This table holds calculated minimum direct gap and effective electron mass for 7 crystals of three elements. I ran the calculations in the unnamed plane-wave code at the r2SCAN+D4 level. For the structures I relied on a prior relaxation with PBE+D3(BJ). Unlike the other columns, the mean atomic mass comes from the formula, not from the calculations.

```
crystal    structure  minimum direct gap (eV)  electron mass (mₑ)  mean atomic mass (u)
Bi4Sb2Te9         Cm                     0.35                0.11                   149
Bi4Te3S3        C2/m                     0.41                0.15                   131
La2I3Cl3        Amm2                     2.25                1.34                    96
GaIn3Se4        P3m1                     0.74                0.11                    91
AsPS3         P2_1/c                     2.28                0.94                    40
MgZnCl4         C2/m                     5.24                0.50                    39
CaMgCl4         C2/m                     5.77                0.59                    34
```

In this table the largest minimum direct gap belongs to CaMgCl4, with 5.77 eV, and the smallest minimum direct gap to Bi4Sb2Te9, with 0.35 eV. As a rule, the mean atomic mass falls as the minimum direct gap rises in this table, though not in every case.

I note La2I3Cl3 and GaIn3Se4 as one departure from the rule. The minimum direct gap of La2I3Cl3 (2.25 eV) is larger than that of GaIn3Se4 (0.74 eV), and still its mean atomic mass, 96 u, is higher than 91 u. The 3 crystals that contain chlorine have a mean minimum direct gap of 4.42 eV, the others one of 0.94 eV. In minimum direct gap, La2I3Cl3 and AsPS3 are almost equal, at 2.25 eV and 2.28 eV. In mean atomic mass they are not, at 96 u and 40 u.